Listed: 8 crystals that contain iron, with their degree of spin polarisation near the Fermi level and formation energy from PBE calculations in VASP.

\begin{tabular}{lrrr}
\hline
crystal & structure & degree of spin polarisation (\%) & formation energy (eV/atom) \\
\hline
FeCoNi2 & P-3m1 & 69 & 0.007 \\
Fe3Pd2 & R-3m & 71 & 0.053 \\
FeNi7 & Fm-3m & 75 & -0.034 \\
MnFeCoPt & Pmmm & 52 & -0.103 \\
MnFeNiPt & P4mm & 74 & -0.068 \\
Fe4Pd3 & R-3m & 69 & 0.038 \\
CaHfFe2O6 & R32 & 79 & -2.123 \\
MnFe2Pt3 & P4/mmm & 37 & -0.256 \\
\hline
\end{tabular}

Range of the degree of spin polarisation near the Fermi level: from 37 % for MnFe2Pt3 to 79 % for CaHfFe2O6. In this table, degree of spin polarisation near the Fermi level and formation energy show no clear relation. Average degree of spin polarisation near the Fermi level of the 3 crystals that contain platinum: 54 %. Of the others: 73 %.